The table below lists surface energy and work function for 9 films with (10-10) faces. All values were calculated with PBEsol in VASP.

\begin{tabular}{lrrrr}
\hline
crystal & crystal structure & film & surface energy (J/m²) & work function (eV) \\
\hline
Sr(10-10) & hcp & 7.2 Å & 0.40 & 2.57 \\
Hf3Sb2S3(10-10) & P-62m & 6.3 Å & 1.45 & 3.61 \\
LuS(10-10) & NiAs type & 18.8 Å & 1.06 & 3.72 \\
HfFeGe(10-10) & P-62m & 5.6 Å & 2.60 & 3.86 \\
ZrNbC2(10-10) & R-3m & 5.6 Å & 3.71 & 3.92 \\
AuSn(10-10) & NiAs type & 7.5 Å & 0.72 & 4.24 \\
CuSn(10-10) & NiAs type & 7.1 Å & 0.99 & 4.28 \\
Tc(10-10) & hcp & 14.1 Å & 2.92 & 4.61 \\
Au5Sn(10-10) & R32 & 8.8 Å & 0.88 & 4.88 \\
\hline
\end{tabular}

Knowing the surface energy of a crystal here tells you little about its work function.